# Band gap and transverse speed of sound across crystals that contain mercury

The rows hold 6 crystals that contain mercury. Their band gap and transverse speed of sound are calculated values, obtained with optB88-vdW in SIESTA.

```
crystal	structure	band gap (eV)	transverse speed of sound (km/s)
KHgCl3	cubic perovskite	0.00	1.7
CdHgS2	P3m1	0.26	1.5
HgTe	P3_121	0.27	1.5
HgF2	fluorite	1.25	1.2
HgTe	wurtzite	0.00	1.1
HgTe	NiAs type	0.00	1.0
```

Here the transverse speed of sound of a crystal does not help to predict its band gap. Split the table. The 3 crystals that contain tellurium average 0.09 eV in band gap, the remaining ones 0.50 eV.